**Calculated mean nearest-neighbour distance and surface energy: films with (001) faces that contain potassium**

What the table holds is the mean nearest-neighbour distance and surface energy of 6 films with (001) faces that contain potassium, and every value comes from a PET-OMat-S calculation run in UPET.

| crystal | crystal structure | film | mean nearest-neighbour distance (Å) | surface energy (J/m²) |
|---|---|---|---|---|
| K(001) | bcc | 15.6 Å | 4.542 | 0.08 |
| KBr(001) | rock salt | 13.4 Å | 3.332 | 0.10 |
| KNaTe(001) | Pnma | 18.7 Å | 3.230 | 0.26 |
| KFeSe2(001) | C2/c | 7.8 Å | 2.554 | 0.36 |
| KMnS2(001) | C2/c | 7.3 Å | 2.443 | 0.52 |
| KIO4(001) | I4_1/a | 13.0 Å | 1.977 | 0.14 |

Nothing in the table has a surface energy above that of KMnS2(001), 0.52 J/m², or below that of K(001), 0.08 J/m². Most of the time, the crystal with the larger mean nearest-neighbour distance is the one with the lower surface energy. Not every pair fits. With 2.554 Å, KFeSe2(001) has a larger mean nearest-neighbour distance than KIO4(001) (1.977 Å), and still its surface energy of 0.36 J/m² is higher than that of KIO4(001), 0.14 J/m².